Calculations with PET-OMat-S in UPET 0.3.1 give the density and mean nearest-neighbour distance listed below for 13 crystals that contain silicon.

| crystal | structure | density (g/cm³) | mean nearest-neighbour distance (Å) |
|---|---|---|---|
| Hf3TaSiGe | C2 | 12.3 | 2.72 |
| WMoSi2Ge2 | P4mm | 9.2 | 2.64 |
| WSiGe | Fdd2 | 10.8 | 2.63 |
| Hf2Ti3W3Si8 | Pmm2 | 8.4 | 2.60 |
| SiGe3 | P2/m | 4.5 | 2.43 |
| Si10Ge5Sn | P1 | 3.6 | 2.40 |
| V2NiPtSi4 | Pm | 7.0 | 2.39 |
| Ni6Pd2Si7Ge | Pm | 6.6 | 2.33 |
| FeCo2Si6 | P-3m1 | 4.9 | 2.32 |
| Si5Sn2C | Cmm2 | 3.9 | 2.22 |
| V3WSi2C2 | P3m1 | 7.3 | 2.18 |
| SiGe3C | Cm | 4.8 | 2.09 |
| SiC2 | P3m1 | 3.2 | 1.72 |

The density ranges from 3.2 g/cm³ for SiC2 to 12.3 g/cm³ for Hf3TaSiGe. The mean nearest-neighbour distance broadly follows the density: where the density is higher, the mean nearest-neighbour distance is mostly larger too. The tendency does not hold for every pair. For V3WSi2C2, the density is higher than for SiGe3 (7.3 g/cm³ and 4.5 g/cm³), but the mean nearest-neighbour distance is smaller (2.18 Å and 2.43 Å). A further exception is FeCo2Si6. Its density of 4.9 g/cm³ is higher than the 3.6 g/cm³ of Si10Ge5Sn, yet its mean nearest-neighbour distance, 2.32 Å, is smaller than that of Si10Ge5Sn (2.40 Å). For the 4 crystals that contain tungsten, the density averages 8.9 g/cm³. The other crystals average 5.6 g/cm³.